**Surface energy and mean nearest-neighbour distance computed for films that contain oxygen**

For 10 films that contain oxygen, the surface energy and mean nearest-neighbour distance were calculated at the MACE-MPA-0 level using MACE. The results are collected in the following table.

```
crystal         crystal structure    film  surface energy (J/m²)  mean nearest-neighbour distance (Å)
SnSiO4(100)                  P2_1   4.6 Å                  0.363                                 1.70
GeO2(101)                P4_12_12   8.2 Å                  0.608                                 1.78
TiO2(001)                    C2/m   6.3 Å                  0.345                                 1.87
NbGaO4(100)                  Cmmm   6.5 Å                  0.966                                 1.87
AlGaO3(0001)                  R-3  17.9 Å                  1.010                                 1.88
Ga2O3(100)                   C2/m  17.9 Å                  0.444                                 1.88
ScGaO3(001)                  C2/m  11.7 Å                  1.437                                 1.89
SrCaTi2O6(100)              I-42m   5.4 Å                  0.752                                 1.96
HfO2(100)                    C2/m  18.9 Å                  1.619                                 2.00
Sr2HfTiO6(100)               I4/m  11.2 Å                  1.024                                 2.06
```

The mean nearest-neighbour distance ranges from 1.70 Å for SnSiO4(100) to 2.06 Å for Sr2HfTiO6(100). The surface energy and the mean nearest-neighbour distance tend to rise together: where the surface energy is higher, the mean nearest-neighbour distance is usually larger too. The trend does not hold for every pair. NbGaO4(100) has the higher surface energy (0.966 J/m² against 0.444 J/m²), yet its mean nearest-neighbour distance is smaller than that of Ga2O3(100) (1.87 Å against 1.88 Å).